Calculated values of volumes per atom follow for 12 crystals that contain zinc. Method: SevenNet-l3i5. Program: SevenNet. The mean atomic mass is not a calculated result. It follows from the formula.

```
crystal        structure  volume per atom (Å³)  mean atomic mass (u)
Cu2ZnSnSe4         I-42m                23.901                    78
ZnCuS2              P3m1                18.996                    48
Ca6Ti2ZnCoO12        R32                12.397                    30
Zn2TeS                Cm                24.866                    73
Zn2SO4              P2/c                15.245                    32
Zn3TeSeS            P3m1                24.450                    72
Zn3CdO4            P-43m                13.460                    47
ZnN2O6              Pa-3                12.322                    21
SrZn2Sb2           P-3m1                27.975                    92
Zn6TeS5             P3m1                21.723                    57
ZnCu2SiTe4         I-42m                27.156                    91
MgZn2SnO4             P1                13.824                    42
```

SrZn2Sb2 has the largest volume per atom in the table, at 27.975 Å³. ZnN2O6 has the smallest, at 12.322 Å³. In most cases, a higher mean atomic mass goes with a larger volume per atom. The trend fails for Zn3CdO4 and Zn2SO4. Of the two, Zn3CdO4 has the higher mean atomic mass, at 47 u against 32 u. Yet its volume per atom of 13.460 Å³ is smaller than the 15.245 Å³ of Zn2SO4. The 5 crystals that contain oxygen have a mean volume per atom of 13.450 Å³. The others average 24.152 Å³.